The following values of band gaps were calculated for 14 crystals that contain nitrogen with G0W0@PBE, using VASP. Prior to these calculations, the structures were relaxed with r2SCAN. The mean atomic mass is derived from the formula of each crystal and is not a calculated quantity.

| crystal | band gap (eV) | mean atomic mass (u) |
|---|---|---|
| ScAlN2 (R-3m) | 1.956 | 25 |
| Li3N (P6/mmm) | 1.771 | 9 |
| YSc2InN4 (Pmmm) | 1.652 | 44 |
| ScIn3N4 (P3m1) | 1.000 | 56 |
| YGaIn4N6 (Cm) | 1.098 | 58 |
| Ga3AsN4 (P3m1) | 0.405 | 43 |
| TaN (I4_1md) | 0.776 | 97 |
| BN (zinc blende) | 6.069 | 12 |
| Ta3NbN4 (C2) | 0.694 | 86 |
| B2PN (P-4m2) | 2.140 | 17 |
| HfN (zinc blende) | 0.000 | 96 |
| AlGaBN3 (P3m1) | 4.115 | 25 |
| GaN (wurtzite) | 3.124 | 42 |
| KNO3 (R3m) | 7.095 | 20 |

The largest band gap in the table belongs to KNO3, at 7.095 eV. The smallest band gap belongs to HfN, at 0.000 eV. Where the band gap is larger, the mean atomic mass is usually lower.

AlGaBN3 and Li3N run against this tendency: AlGaBN3 has the larger band gap (4.115 eV against 1.771 eV), yet its mean atomic mass is higher (25 u against 9 u). Likewise, YGaIn4N6 has a larger band gap than Ga3AsN4 (1.098 eV and 0.405 eV, respectively), while the mean atomic mass of YGaIn4N6 (58 u) is higher than that of Ga3AsN4 (43 u). For the 3 crystals that contain boron, the mean band gap is 4.108 eV. For the remaining crystals it is 1.779 eV.